The following table gives the band gap and lattice parameter a of 12 crystals of space group I4_1/a. The values are results of PBEsol calculations carried out in VASP 6.6.1.

```
crystal  band gap (eV)   a (Å)
WAsO4              0.0  5.0300
HfGeS4             0.0  5.8861
MgNi2O4            0.0  5.8406
BiAsS4             0.2  6.0861
ZrHfSe4            0.5  6.4721
SrWSe4             0.6  6.5182
AgReO4             1.8  5.3402
TiSnO4             2.1  4.9136
LuVO4              2.5  4.9624
BiAsO4             2.8  5.1070
BiPO4              3.7  4.9056
HfSiO4             4.9  4.7127
```

Sorting the table by band gap shows the lattice parameter a decreasing for the most part. The tendency fails for SrWSe4 relative to WAsO4: the band gap is larger for SrWSe4 (0.6 eV, as against 0.0 eV), whereas the lattice parameter a is larger (6.5182 Å, as against 5.0300 Å). Averaged over the 8 crystals that contain oxygen, the lattice parameter a is 5.1015 Å, against 6.2406 Å for the others. The largest lattice parameter a belongs to SrWSe4 (6.5182 Å) and the smallest to HfSiO4 (4.7127 Å).